**Computed band gaps in crystals that contain scandium**

The following 12 crystals that contain scandium are listed with their band gaps, as calculated with LDA in the program ABINIT. The calculations start from structures that had already been relaxed with r2SCAN. Mean atomic masses are given for reference. They follow from the chemical formulas and are not results of the calculations.

| crystal | structure | mean atomic mass (u) | band gap (eV) |
|---|---|---|---|
| ScN | P6_3/mmc | 29.5 | 0.345 |
| ScNb2AlO8 | C222 | 32.1 | 1.861 |
| YSc2AlN4 | Cm | 32.7 | 0.322 |
| Sc3InN4 | P4/mmm | 38.2 | 0.259 |
| Y3ScO6 | Cmc2_1 | 40.8 | 3.717 |
| Y3ScO6 | P3m1 | 40.8 | 3.578 |
| YSc2InN4 | Cmmm | 43.7 | 0.689 |
| Sc3GaIn4N8 | P3m1 | 48.5 | 0.872 |
| ScTa2InO8 | Cm | 54.1 | 2.826 |
| Ba2ScTaO6 | P4/mmm | 59.7 | 2.881 |
| ScTlS2 | P6_3/mmc | 78.4 | 0.809 |
| ScInTe2 | R-3m | 103.7 | 0.000 |

Among these crystals, the band gap is largest for Y3ScO6 (Cmc2_1) and smallest for ScInTe2, at 3.717 eV and 0.000 eV respectively. No consistent pattern links the band gap to the mean atomic mass in these data. The 5 crystals that contain oxygen have a mean band gap of 2.973 eV, compared with 0.471 eV for the others.

As is usual for LDA, the calculated band gaps are likely somewhat smaller than measured ones. Not all of these crystals have necessarily been made. Such calculations cannot tell which can be, and some exist only on paper.